**Calculated ionisation energy, mean nearest-neighbour distance and band gap for films with (110) faces**

Below are ionisation energy, mean nearest-neighbour distance and band gap for 6 films with (110) faces. The values come from PBEsol calculations run in Quantum ESPRESSO.

```
crystal        crystal structure    film  ionisation energy (eV)  mean nearest-neighbour distance (Å)  band gap (eV)
CsSrCl3(110)                Cmcm   4.1 Å                   6.448                                 2.86          4.246
In2Si2O7(110)               C2/m   5.2 Å                   7.299                                 1.72          2.139
ZnTe(110)            zinc blende   8.6 Å                   5.181                                 2.59          1.859
InP(110)             zinc blende   4.2 Å                   5.381                                 2.48          1.700
SrTe(110)              rock salt  11.7 Å                   4.041                                 3.24          1.313
HgTe(110)            zinc blende  11.5 Å                   4.810                                 2.78          0.356
```

Mostly, the ionisation energy is higher in crystals whose band gap is larger. CsSrCl3(110) and In2Si2O7(110) go against this. CsSrCl3(110) has the larger band gap (4.246 eV against 2.139 eV), yet its ionisation energy is lower: 6.448 eV against 7.299 eV.